This table gives the work function and density of states near the Fermi level of 6 films with (110) faces as calculated with LDA in VASP 6.6.1. The structures used here had been relaxed beforehand with a different method, PBE.

\begin{tabular}{lrrrr}
\hline
crystal & crystal structure & film & work function (eV) & DOS within 0.2 eV of the Fermi level (states/eV per atom) \\
\hline
ZrTaC2(110) & P4/mmm & 4.6 Å & 3.4 & 0.3 \\
Co3Pd2Si5(110) & – & 10 Å, Pd at the surface & 5.3 & 0.6 \\
MnFeCoPt(110) & P4mm & 8.2 Å & 5.1 & 0.8 \\
LiAg2Ge(110) & – & 9 Å, Ag at the surface & 4.5 & 0.3 \\
TiH2(110) & fluorite & 14.1 Å & 3.5 & 0.6 \\
HfTi2CN2(110) & I4/mmm & 8.9 Å & 3.4 & 0.3 \\
\hline
\end{tabular}

In most pairs of crystals, the one with the higher density of states near the Fermi level also has the larger work function. Compare MnFeCoPt(110) with Co3Pd2Si5(110): although MnFeCoPt(110) has the higher density of states near the Fermi level, 0.8 states/eV per atom as opposed to 0.6 states/eV per atom, its work function (5.1 eV) is smaller than that of Co3Pd2Si5(110) (5.3 eV).